Mean nearest-neighbour distance, work function and band gap of films that contain calcium

VASP 6.6.1 calculations with PBE provided the mean nearest-neighbour distance, work function and band gap of the 17 films that contain calcium in the table.

| crystal | crystal structure | film | mean nearest-neighbour distance (Å) | work function (eV) | band gap (eV) |
|---|---|---|---|---|---|
| CaMg(100) | Cmmm | 3.9 Å | 3.340 | 3.010 | 0.0 |
| SrCaMg2(11-20) | – | 7 Å, Sr at the surface | 3.326 | 2.338 | 0.0 |
| BaSr2CaMg4(010) | – | 8 Å, Ca at the surface | 3.276 | 2.594 | 0.0 |
| CaLiMg2(110) | P4/mmm | 10.2 Å | 3.101 | 3.133 | 0.0 |
| Ca6MgAu(100) | C2/m | 17.7 Å | 3.052 | 2.732 | 0.0 |
| BaCaSb4(010) | – | 9 Å, Ba at the surface | 3.046 | 2.817 | 0.0 |
| CaAg(010) | Cmcm | 17.1 Å | 3.028 | 2.700 | 0.0 |
| CaSb2(010) | – | 9 Å, Ca at the surface | 3.011 | 3.781 | 0.0 |
| CaCdSb4(010) | – | 9 Å, Cd at the surface | 2.935 | 4.216 | 0.0 |
| CaMgPd2(110) | – | 9 Å, Ca at the surface | 2.752 | 2.863 | 0.0 |
| CaTiBePb2(100) | P4/nmm | 4.5 Å | 2.723 | 3.716 | 0.0 |
| CaMg2Sn2S5(100) | I4/mmm | 6.0 Å | 2.643 | 3.977 | 0.0 |
| CaPd2As2(100) | I4/mmm | 6.5 Å | 2.606 | 4.068 | 0.0 |
| CaPd2Ge2(100) | I4/mmm | 6.5 Å | 2.606 | 3.936 | 0.0 |
| CaAg2P2(100) | I4/mmm | 4.2 Å | 2.518 | 3.263 | 0.0 |
| CaCo2As2(101) | I4/mmm | 11.2 Å | 2.417 | 4.545 | 0.0 |
| CaHfTeO2(100) | I4mm | 5.7 Å | 2.270 | 3.278 | 0.0 |

CaMg(100) has the largest mean nearest-neighbour distance in the table, 3.340 Å. The smallest value, 2.270 Å, belongs to CaHfTeO2(100). The work function tends to fall as the mean nearest-neighbour distance rises across the table. CaCdSb4(010) departs from this tendency: its mean nearest-neighbour distance is larger than that of CaAg2P2(100) (2.935 Å against 2.518 Å), yet its work function is larger (4.216 eV against 3.263 eV). Ca6MgAu(100) and CaSb2(010) have nearly the same mean nearest-neighbour distance (3.052 Å and 3.011 Å) but clearly different values of work function (2.732 eV and 3.781 eV).